# Crystals of space group P-6m2: elastic constant C12 and mean nearest-neighbour distance

For 17 crystals of space group P-6m2, elastic constant C12 and mean nearest-neighbour distance were calculated with UPET at the PET-MAD-S 1.6 level, and the results are collected below.

| crystal | C12 (GPa) | mean nearest-neighbour distance (Å) |
|---|---|---|
| Na2TlBC2 | 333 | 2.24 |
| TaRuGe | 249 | 2.59 |
| Ga2CuGeN4 | 223 | 1.90 |
| TaW2N3 | 184 | 2.19 |
| Sc2TiAgN4 | 183 | 2.06 |
| TaNb3N4 | 174 | 2.21 |
| HfNb5N6 | 167 | 2.21 |
| Ta2VN3 | 154 | 2.17 |
| Sc2TaNbN4 | 128 | 2.20 |
| Pt4Si3Ge3 | 123 | 2.50 |
| ZrNbRuC | 109 | 2.37 |
| ZnCdSi | 81 | 2.59 |
| TiAl2Cu | 64 | 2.63 |
| BaLu2Ti | 55 | 3.15 |
| KIn2TlC2 | 49 | 2.57 |
| BaAlSn | 27 | 3.04 |
| K6BiSb | 10 | 3.57 |

For elastic constant C12, the range runs from 10 GPa for K6BiSb up to 333 GPa for Na2TlBC2. As a rule, a larger mean nearest-neighbour distance goes along with a lower elastic constant C12 in this table. Against this trend, TaRuGe has a larger mean nearest-neighbour distance than Sc2TaNbN4 (2.59 Å and 2.20 Å), but its elastic constant C12 of 249 GPa is higher than the 128 GPa of Sc2TaNbN4. Averaged over the 3 crystals that contain germanium, the elastic constant C12 is 198 GPa, compared with 123 GPa for all others.